The table summarizes SevenNet-0 results from SevenNet for the mean nearest-neighbour distance, shear modulus, density and bulk modulus of 11 crystals that contain indium.

```
crystal	structure	mean nearest-neighbour distance (Å)	shear modulus (GPa)	density (g/cm³)	bulk modulus (GPa)
GaInAsN	R3m	2.27	8.3	5.758	70
Ba3In2Sb4	C2/m	3.17	7.6	5.615	23
InN	rock salt	2.36	68.1	8.184	164
Zn2In2CdO6	R3m	2.07	34.9	6.125	127
Al2In2SbAs2P	Pmm2	2.53	21.7	4.497	55
MgAlInO4	R3m	1.96	58.1	4.727	153
Sc2GaInN4	Cmmm	2.24	101.1	5.946	204
AlInCu2Sn2O8	C2/m	2.01	24.8	6.101	128
Al4GaInN6	P3m1	1.93	90.4	4.458	185
AlGa2InS6	R3	2.42	18.7	4.057	74
In5Sb3P2	I-4m2	2.72	12.6	5.147	40
```

Broadly, crystals with a higher shear modulus also tend to have a higher bulk modulus. Zn2In2CdO6 does not fit this tendency: its shear modulus is higher than that of AlInCu2Sn2O8 (34.9 GPa against 24.8 GPa), yet its bulk modulus is lower (127 GPa against 128 GPa). Among these crystals, Sc2GaInN4 has the highest shear modulus at 101.1 GPa, while Ba3In2Sb4 has the lowest at 7.6 GPa.